Calculated values of the minimum direct gaps for 12 crystals of space group I-4m2 are summarized below. The calculations used HSE06@PBE as implemented in GPAW. All structures used here were relaxed beforehand with PBEsol. The mean atomic mass in the table is not a result of the calculations but follows directly from the formula.

```
crystal    minimum direct gap (eV)  mean atomic mass (u)
AlGa2AsP2                    2.203                  50.5
SnSiO4                       4.555                  35.1
RbAlH4                       5.353                  19.4
LaTaSi2O8                    5.123                  42.0
Al2InAsP2                    2.488                  50.9
RbInH4                       4.400                  34.1
YTaSi2O8                     5.711                  37.8
Ga3AsP2                      2.168                  57.7
RbGaH4                       4.924                  26.5
AlB2SbP2                     0.866                  38.7
AlIn2SbP2                    1.076                  73.4
BaLiGaP2                     1.141                  55.2
```

Of all entries, YTaSi2O8 shows the largest minimum direct gap and AlB2SbP2 the smallest, at 5.711 eV and 0.866 eV respectively. A larger minimum direct gap is mostly accompanied by a lower mean atomic mass in this set, though not in every case. An example that departs from the trend is LaTaSi2O8. Its minimum direct gap of 5.123 eV lies above the 4.400 eV of RbInH4, yet its mean atomic mass is higher: 42.0 u against 34.1 u. The tendency likewise fails for Al2InAsP2 and AlB2SbP2. At 2.488 eV, the minimum direct gap of Al2InAsP2 is larger than the 0.866 eV of AlB2SbP2, while its mean atomic mass, at 50.9 u, is higher than that of AlB2SbP2 (38.7 u). For RbAlH4 5.353 eV, RbGaH4 4.924 eV, RbInH4 4.400 eV, which varies one element down a group of the periodic table, each step lowers the minimum direct gap.